### Point defects in crystals that contain carbon: distance to the site's neighbours and change in volume per atom

Here we have 8 point defects in crystals that contain carbon. For each one, the distance to the site's neighbours and change in volume per atom were calculated with PET-OMAD-S in UPET.

| crystal | crystal structure | defect | mean distance to neighbours (Å) | change in volume (%) |
|---|---|---|---|---|
| LiBC | P6_3/mmc | Ag-doped, cell of 54 atoms | 2.45 | 2.333 |
| Si3C | P-4m2 | Ga-doped, +1.2% biaxial strain in the (001) plane, cell of 32 atoms | 2.11 | 0.958 |
| Si9GeC2 | P3m1 | 2.78% As | 2.36 | 0.168 |
| ZrTa5C6 | P-3m1 | S-doped, cell of 48 atoms | 2.44 | 1.801 |
| Hf6C5 | C2/m | 20% Cl | 2.51 | 5.568 |
| NbWSiC | Pmm2 | 12.5% N | 2.19 | -0.293 |
| ZrC | rock salt | 6.25% Ta | 2.27 | -1.079 |
| TaNb3C2 | P3m1 | F-doped, cell of 24 atoms | 2.32 | 0.438 |

Put the change in volume per atom next to the distance to the site's neighbours. Where the change in volume per atom is larger, the distance to the site's neighbours is mostly larger as well. Not every pair follows this. For Ga-doped Si3C, the change in volume per atom is 0.958 %, above the 0.168 % of Si9GeC2 with 2.78% As. But the distance to the site's neighbours of Ga-doped Si3C is 2.11 Å, which is smaller than the 2.36 Å of Si9GeC2 with 2.78% As. Hf6C5 with 20% Cl has the largest change in volume per atom here, 5.568 %. ZrC with 6.25% Ta has the smallest, -1.079 %.